Crystals that contain indium and their calculated maximum zone-centre phonon frequency without LO shift, elastic constant C11, density and elastic constant C12

The table lists the maximum zone-centre phonon frequency without LO shift, elastic constant C11, density and elastic constant C12 of 16 crystals that contain indium. All values were calculated with PET-OMat-S in UPET 0.3.1.

| crystal | max. phonon at Γ, no LO shift (cm⁻¹) | C11 (GPa) | density (g/cm³) | C12 (GPa) |
|---|---|---|---|---|
| In2NiAgAu (P3m1) | 192.10 | 108.2 | 10.1 | 84.0 |
| In4NiCu (P4/mmm) | 175.14 | 99.1 | 7.7 | 45.9 |
| In2NiSn (Heusler) | 108.02 | 42.8 | 7.7 | 66.5 |
| LaInN2 (P4/mmm) | 408.44 | 193.6 | 7.2 | 57.5 |
| In5C3N (P6_3mc) | 539.13 | 171.6 | 6.7 | 77.0 |
| InAlN2 (R-3m) | 583.68 | 374.4 | 6.6 | 126.2 |
| Li2InTl (F-43m) | 219.50 | 11.2 | 6.3 | 21.7 |
| YSc3In3N7 (I4mm) | 618.02 | 325.5 | 6.2 | 61.7 |
| InHgPSe (R3m) | 284.71 | 78.4 | 6.2 | 28.6 |
| Ba2InPO6 (P4/mmm) | 999.06 | 200.9 | 6.2 | 83.1 |
| Ga4InN5 (R3m) | 687.94 | 289.5 | 6.1 | 84.8 |
| AgInTe2 (R3m) | 169.15 | 52.6 | 5.6 | 32.7 |
| GaIn4Sb2As3 (R3m) | 231.91 | 78.4 | 5.3 | 29.2 |
| In2CS (P3m1) | 504.97 | 123.8 | 5.3 | 46.5 |
| LiIn2AgSe4 (I-4) | 307.59 | 46.5 | 4.9 | 29.4 |
| InB4PN4 (R3m) | 1264.77 | 403.4 | 4.7 | 105.2 |

Crystals with a higher maximum zone-centre phonon frequency without LO shift mostly have a higher elastic constant C11 as well. Compare LiIn2AgSe4 with In2NiAgAu. The maximum zone-centre phonon frequency without LO shift is higher for LiIn2AgSe4 (307.59 cm⁻¹ against 192.10 cm⁻¹). The elastic constant C11 is lower for LiIn2AgSe4 (46.5 GPa against 108.2 GPa). This runs against the tendency.

Of the crystals in the table, 3 contain phosphorus. For these, the maximum zone-centre phonon frequency without LO shift averages 849.51 cm⁻¹. For the rest, it averages 365.05 cm⁻¹. The maximum zone-centre phonon frequency without LO shift ranges from 108.02 cm⁻¹ for In2NiSn to 1264.77 cm⁻¹ for InB4PN4.